Formation energy, mean nearest-neighbour distance and density, computed for crystals that contain titanium

Calculations with PBE+D3(BJ) in the unnamed code gave the formation energy, mean nearest-neighbour distance and density of 8 crystals that contain titanium shown in the table.

| crystal | structure | formation energy (eV/atom) | mean nearest-neighbour distance (Å) | density (g/cm³) |
|---|---|---|---|---|
| TiMoTe2Se2 | P3m1 | -0.6131 | 2.6053 | 6.80 |
| TiPt3Se7S | P3m1 | -0.5767 | 2.5109 | 8.37 |
| Ti3ReSe3S5 | P3m1 | -0.9521 | 2.4550 | 5.28 |
| Ti5Se3S7 | P3m1 | -1.3383 | 2.4436 | 4.15 |
| Ti3ReS8 | Pmm2 | -1.1443 | 2.3997 | 4.54 |
| TiReWMoS8 | Pmm2 | -0.9134 | 2.3927 | 6.22 |
| Ti2V2SeS7 | P3m1 | -1.1625 | 2.3843 | 4.00 |
| TiO2 | P4_2/mnm | -3.0535 | 1.9512 | 4.23 |

Of all entries, TiMoTe2Se2 has the largest mean nearest-neighbour distance, at 2.6053 Å, and TiO2 the smallest, at 1.9512 Å. The data show a general tendency for formation energy to increase as mean nearest-neighbour distance increases. One exception: mean nearest-neighbour distance is 2.4436 Å for Ti5Se3S7 and 2.3927 Å for TiReWMoS8, while formation energy is -1.3383 eV/atom for Ti5Se3S7 and -0.9134 eV/atom for TiReWMoS8, so the formation energy of Ti5Se3S7 is lower despite its larger mean nearest-neighbour distance.